Calculated data: volume per atom and effective hole mass of 14 crystals of space group Cm that contain sulfur. Method: r2SCAN+rVV10. Program: VASP 6.6.1. The mean atomic mass is given for reference. It follows directly from the formula.

```json
[
  {"crystal": "Sn8Te5S3", "volume per atom (Å³)": 29.895, "mean atomic mass (u)": 105.2, "hole mass (mₑ)": 0.4},
  {"crystal": "Sb4Te3S3", "volume per atom (Å³)": 28.980, "mean atomic mass (u)": 96.6, "hole mass (mₑ)": 0.4},
  {"crystal": "Sb4Te2Se3S", "volume per atom (Å³)": 28.521, "mean atomic mass (u)": 101.1, "hole mass (mₑ)": 0.5},
  {"crystal": "Zn4Te3S", "volume per atom (Å³)": 25.853, "mean atomic mass (u)": 84.5, "hole mass (mₑ)": 0.3},
  {"crystal": "ZrSn2Se3S3", "volume per atom (Å³)": 24.867, "mean atomic mass (u)": 73.5, "hole mass (mₑ)": 0.4},
  {"crystal": "Mo2Te3S", "volume per atom (Å³)": 24.010, "mean atomic mass (u)": 101.1, "hole mass (mₑ)": 1.5},
  {"crystal": "PtSn2Se3S3", "volume per atom (Å³)": 23.237, "mean atomic mass (u)": 85.1, "hole mass (mₑ)": 0.7},
  {"crystal": "Mo4Te5SeS2", "volume per atom (Å³)": 23.185, "mean atomic mass (u)": 97.1, "hole mass (mₑ)": 1.5},
  {"crystal": "Ga3AsSeS2", "volume per atom (Å³)": 23.073, "mean atomic mass (u)": 61.0, "hole mass (mₑ)": 0.4},
  {"crystal": "Mg2ZnCdSeS3", "volume per atom (Å³)": 23.056, "mean atomic mass (u)": 50.2, "hole mass (mₑ)": 0.5},
  {"crystal": "Mo4Te4Se3S", "volume per atom (Å³)": 22.981, "mean atomic mass (u)": 96.9, "hole mass (mₑ)": 1.6},
  {"crystal": "Ge4Se3S", "volume per atom (Å³)": 22.931, "mean atomic mass (u)": 69.9, "hole mass (mₑ)": 1.2},
  {"crystal": "MgZn2CdSeS3", "volume per atom (Å³)": 22.239, "mean atomic mass (u)": 55.3, "hole mass (mₑ)": 0.5},
  {"crystal": "GaInS2", "volume per atom (Å³)": 22.141, "mean atomic mass (u)": 62.2, "hole mass (mₑ)": 0.4}
]
```

The mean atomic mass follows the volume per atom in most cases. A larger volume per atom tends to mean a higher mean atomic mass. An example that breaks the trend is Zn4Te3S, whose volume per atom of 25.853 Å³ is larger than the 23.185 Å³ of Mo4Te5SeS2, but whose mean atomic mass of 84.5 u is lower than the 97.1 u of Mo4Te5SeS2. The mean volume per atom is 26.204 Å³ over the 7 crystals that contain tellurium. Over the others it is 23.078 Å³.